The table lists the volume per atom, band gap and formation energy of 8 crystals that contain oxygen. All values were calculated with PBEsol in VASP.

```
crystal      structure  volume per atom (Å³)  band gap (eV)  formation energy (eV/atom)
MgCd3O4           P3m1                  15.2          0.000                      -1.410
CrMoO6            Pmm2                  13.8          0.000                      -1.727
MgCdCuO3          Cmcm                  12.2          0.000                      -1.386
SnBiO4           I-4m2                  15.5          0.000                      -1.319
BaCd3O4           Cmmm                  17.7          0.000                      -1.287
NaYPb2O6        P4/mmm                  14.5          0.000                      -1.508
LaTaO4           I-4m2                  16.0          2.307                      -3.196
Sr4ZrHf3O12       P4/m                  13.5          3.949                      -3.480
```

A higher formation energy tended to go with a smaller band gap in this table.